Young's modulus and formation energy for a set of crystals that contain gallium

Data: Young's modulus and formation energy of 9 crystals that contain gallium, each value calculated in the unnamed code with PBEsol.

```json
[
  {"crystal": "Sr2CaGa3Ge3H3", "structure": "R3", "Young's modulus (GPa)": 101.0, "formation energy (eV/atom)": -0.519},
  {"crystal": "AlGa3SbAs2P", "structure": "Pm", "Young's modulus (GPa)": 101.4, "formation energy (eV/atom)": -0.289},
  {"crystal": "Al2GaInSbAs3", "structure": "Cm", "Young's modulus (GPa)": 83.6, "formation energy (eV/atom)": -0.241},
  {"crystal": "V2GaC", "structure": "R3m", "Young's modulus (GPa)": 330.2, "formation energy (eV/atom)": -0.590},
  {"crystal": "Ga4AsP3", "structure": "Cm", "Young's modulus (GPa)": 125.5, "formation energy (eV/atom)": -0.380},
  {"crystal": "Al3Ga5As4P4", "structure": "Cm", "Young's modulus (GPa)": 114.3, "formation energy (eV/atom)": -0.407},
  {"crystal": "GdGaO3", "structure": "R3c", "Young's modulus (GPa)": 185.4, "formation energy (eV/atom)": -2.728},
  {"crystal": "GaAlP2", "structure": "P3m1", "Young's modulus (GPa)": 120.7, "formation energy (eV/atom)": -0.486},
  {"crystal": "AlGa2In3P6", "structure": "P3m1", "Young's modulus (GPa)": 97.6, "formation energy (eV/atom)": -0.298}
]
```

In the table, Al2GaInSbAs3 has the highest formation energy, at -0.241 eV/atom, and GdGaO3 has the lowest formation energy, at -2.728 eV/atom. Crystals with a higher formation energy mostly have a lower Young's modulus. Compare Ga4AsP3 with Sr2CaGa3Ge3H3: the formation energy is -0.380 eV/atom and -0.519 eV/atom, so Ga4AsP3 has the higher formation energy. The Young's modulus of Ga4AsP3 (125.5 GPa) is nevertheless higher than that of Sr2CaGa3Ge3H3 (101.0 GPa). The 5 crystals that contain aluminium have a mean formation energy of -0.344 eV/atom. The others have a mean of -1.054 eV/atom.